For 11 crystals that contain lead, the band gaps were calculated with SCAN using VASP 6.6.1. The results are tabulated below. Structures used here came from an earlier relaxation with PBE+D3(BJ). Mean atomic mass was not a result of the runs. It was worked out from each formula.

| crystal | structure | mean atomic mass (u) | band gap (eV) |
|---|---|---|---|
| HgPbI4 | P3m1 | 152.56 | 1.288 |
| CdPbTe2 | P-6m2 | 143.70 | 0.000 |
| CdPbI4 | P3m1 | 137.87 | 2.203 |
| ZnPbI4 | P3m1 | 130.03 | 1.679 |
| SiPbSb2 | R3m | 119.70 | 0.000 |
| CdPbS2 | P-6m2 | 95.93 | 0.000 |
| SnPbO2 | P4/nmm | 89.48 | 0.649 |
| CdPbO2 | P4mm | 87.90 | 1.691 |
| MgPbO2 | Amm2 | 65.88 | 0.880 |
| SiPbN2 | P3m1 | 65.82 | 0.939 |
| Si4PbC7 | P-6 | 33.63 | 0.426 |

In this table, knowing the mean atomic mass of a crystal said little about its band gap. Series: ZnPbI4 1.679 eV, CdPbI4 2.203 eV, HgPbI4 1.288 eV. Down the group, the band gap neither rose nor fell all the way. The mean atomic mass of SnPbO2 (89.48 u) was close to that of CdPbO2 (87.90 u). Their band gap still differed clearly, at 0.649 eV against 1.691 eV.